## Values of outward shift of the neighbours and defect formation energy for a set of oxygen vacancies

For 9 oxygen vacancies, I calculated the outward shift of the neighbours and defect formation energy with LDA in the unnamed plane-wave code, and the results are in the table below.

| crystal | crystal structure | defect | mean outward shift of neighbours (Å) | defect formation energy (eV) |
|---|---|---|---|---|
| MgSiO3 | R-3 | O vacancy, cell of 39 atoms | −0.057 | 7.14 |
| Ba2ZrTiO6 | P4mm | O vacancy (next to 2 Zr), cell of 39 atoms | 0.017 | 7.04 |
| Hf2TiNbO8 | C2/m | O vacancy (next to 1 Hf, 1 Nb and 1 Ti), cell of 35 atoms | −0.110 | 6.49 |
| Ba2I2O | Ibam | O vacancy, cell of 29 atoms | 0.203 | 6.23 |
| Al3GaO6 | R3 | O vacancy (site 1 of 2), cell of 39 atoms | −0.069 | 6.11 |
| Ti2NbVO8 | Cm | O vacancy (next to 2 Nb and 1 Ti), cell of 35 atoms | −0.031 | 5.73 |
| K2TaNbO6 | P4/mmm | O vacancy (next to 2 Nb), cell of 29 atoms | 0.166 | 5.71 |
| Na3ClO | Pm-3m | O vacancy, cell of 39 atoms | 0.045 | 5.34 |
| GaCuGe2O6 | R3 | O vacancy (4-fold site), cell of 39 atoms | −0.204 | 3.88 |

For these crystals, the outward shift of the neighbours does not follow the defect formation energy in any obvious way. For the O vacancy in Ba2I2O and the O vacancy in Al3GaO6, a similar defect formation energy (6.23 eV, 6.11 eV) goes with a clearly different outward shift of the neighbours (0.203 Å, −0.069 Å). The O vacancy in MgSiO3 has the highest defect formation energy in the table, at 7.14 eV, and the O vacancy in GaCuGe2O6 the lowest, at 3.88 eV.

The defects are neutral, and their energies are for atoms exchanged with the pure elements.